# Oxygen-doped crystals: maximum gap near the Fermi level, distance to the site's neighbours and change in volume per atom

Here we have 8 oxygen-doped crystals, and the table gives their maximum gap near the Fermi level, distance to the site's neighbours and change in volume per atom as we calculate them with PBE in VASP 6.6.1.

| crystal | crystal structure | defect | max. gap near the Fermi level (eV) | mean distance to neighbours (Å) | change in volume (%) |
|---|---|---|---|---|---|
| AlP | wurtzite | O-doped, cell of 36 atoms | 0.945 | 2.097 | -2.9 |
| GaP | zinc blende | O-doped, cell of 32 atoms | 0.519 | 2.164 | -2.2 |
| Sc3InN4 | P4/mmm | O-doped, −2.4% biaxial strain in the (001) plane, cell of 32 atoms | 0.512 | 2.310 | -0.1 |
| ZnSiH6 | Imma | O-doped, cell of 32 atoms | 1.591 | 1.624 | 0.0 |
| ScInN2 | P3m1 | O-doped, +3.6% biaxial strain in the (0001) plane, cell of 36 atoms | 0.790 | 2.238 | 0.7 |
| Ga5InN6 | Cm | O-doped, cell of 36 atoms | 0.984 | 2.100 | 0.8 |
| AlN | wurtzite | O-doped, cell of 36 atoms | 3.561 | 1.962 | 1.0 |
| Ge2SiN4 | P2_1/m | O-doped, cell of 28 atoms | 2.114 | 1.908 | 2.1 |

When the maximum gap near the Fermi level goes up, the distance to the site's neighbours mostly goes down. Take O-doped AlN and O-doped ZnSiH6. The maximum gap near the Fermi level of O-doped AlN is larger, 3.561 eV against 1.591 eV, but its distance to the site's neighbours, 1.962 Å, is larger than that of O-doped ZnSiH6, 1.624 Å. Averaging the maximum gap near the Fermi level over the 3 crystals that contain indium gives 0.762 eV. Over the remaining crystals it gives 1.746 eV.